Below are 11 crystals that contain indium with their formation energy, elastic constant C11 and volume per atom. The values come from HSE06 calculations in the unnamed code. The mean atomic mass is fixed by the formula and is not an output of the calculations.

```
crystal,structure,formation energy (eV/atom),mean atomic mass (u),C11 (GPa),volume per atom (Å³)
KInSe2,R-3m,-0.967,78,72.1,27.4
InAgSe2,R-3m,-0.439,95,106.7,22.7
InCuSn,half-Heusler,-0.023,99,100.5,21.8
Y3InO,Pm-3m,-1.504,80,144.2,21.7
In2Rh,antifluorite,-0.448,111,148.7,21.0
In2Ni,P4/mmm,-0.161,96,153.8,19.5
Ta3In,P4/mmm,-0.027,164,261.0,18.7
InMo3,P4/mmm,0.270,101,269.9,16.9
InNi2Au,P4/mmm,-0.117,107,231.3,14.4
GaIn4N5,R-3m,0.248,60,343.9,11.8
InIrO4,I4_1md,-0.914,62,411.7,11.6
```

There is a general tendency for the elastic constant C11 to decrease as the volume per atom increases. InAgSe2 and InCuSn go against this: InAgSe2 has the larger volume per atom (22.7 Å³ against 21.8 Å³), yet its elastic constant C11 is higher (106.7 GPa against 100.5 GPa). The highest elastic constant C11 belongs to InIrO4 (411.7 GPa) and the lowest to KInSe2 (72.1 GPa).